**Crystals that contain aluminium and their computed mean nearest-neighbour distance and formation energy**

Calculations with HSE06 in VASP supply the mean nearest-neighbour distance and formation energy of 10 crystals that contain aluminium, and the table collects the results.

```
crystal            structure  mean nearest-neighbour distance (Å)  formation energy (eV/atom)
Zn2AlCuTe4              Ama2                                2.598                      -0.547
AlCd2AgS4              I-42m                                2.372                      -0.822
ZnAlCdAgS4               I-4                                2.346                      -0.866
Al2Cu           antifluorite                                2.493                      -0.166
Al3GaRu2                  C2                                2.556                      -0.813
Mg2ZnAl3Sb3Te3            Cm                                2.687                      -0.552
Al8Ga2SbAs5P4             C2                                2.420                      -0.578
Mg2AlAgS4               Ama2                                2.329                      -1.190
AlGa3Te2S4                Cm                                2.345                      -0.757
YScAlInN4               P2/m                                2.198                      -1.161
```

Of all the crystals in the table, Mg2ZnAl3Sb3Te3 has the largest mean nearest-neighbour distance, at 2.687 Å, whereas YScAlInN4 has the smallest mean nearest-neighbour distance, at 2.198 Å. On the whole, the mean nearest-neighbour distance and the formation energy rise together: where the mean nearest-neighbour distance is larger, the formation energy is mostly higher too, with some exceptions. Compare AlCd2AgS4 with AlGa3Te2S4: AlCd2AgS4 has the larger mean nearest-neighbour distance, 2.372 Å against 2.345 Å, while its formation energy of -0.822 eV/atom is lower than the -0.757 eV/atom of AlGa3Te2S4.